## Crystals of space group P3m1: calculated mean nearest-neighbour distance and formation energy

Calculations with r2SCAN in the unnamed plane-wave code yielded the mean nearest-neighbour distance and formation energy of 17 crystals of space group P3m1, which are listed below. The mean atomic mass is not a calculated quantity but follows directly from the chemical formula.

```
crystal      mean nearest-neighbour distance (Å)  formation energy (eV/atom)  mean atomic mass (u)
InAgAu2                                   2.8711                        0.00                154.16
InAuPdSn                                  2.7530                       -0.37                134.23
Zn2Pb2SeS3                                2.5240                       -0.65                 90.04
VWMoC                                     2.3272                        0.20                 85.69
CoNi3Cu8Ag4                               2.5288                        0.19                 73.43
Hf2Si4Ge5C                                2.3064                        0.36                 70.37
TiNb2WC4                                  2.0688                       -0.18                 58.20
AlGa3In2P6                                2.3891                       -0.48                 54.30
Al3NiAg                                   2.4747                       -0.31                 49.50
HfMoSi2C4                                 1.9423                       -0.02                 47.33
AlGaAsP3                                  2.3532                       -0.20                 44.09
HfSi5C6                                   1.9098                       -0.25                 32.58
AlAsN2                                    1.9024                       -0.31                 32.48
GaB2P3                                    2.0242                       -0.26                 30.71
Si4SnC5                                   1.8981                       -0.02                 29.11
Al6AsPN4                                  1.9857                       -0.95                 26.98
Al4PN3                                    1.9429                       -1.14                 22.62
```

In general, a higher mean atomic mass is accompanied by a larger mean nearest-neighbour distance. One departure from the trend involves VWMoC and Al3NiAg: VWMoC has the higher mean atomic mass of the two (85.69 u versus 49.50 u) but the smaller mean nearest-neighbour distance (2.3272 Å versus 2.4747 Å).

The trend is also broken by TiNb2WC4 relative to AlGaAsP3: despite a higher mean atomic mass (58.20 u versus 44.09 u), TiNb2WC4 shows a mean nearest-neighbour distance of 2.0688 Å, which is smaller than the 2.3532 Å of AlGaAsP3. Of all entries, InAgAu2 shows the largest mean nearest-neighbour distance, 2.8711 Å, and Si4SnC5 the smallest, 1.8981 Å.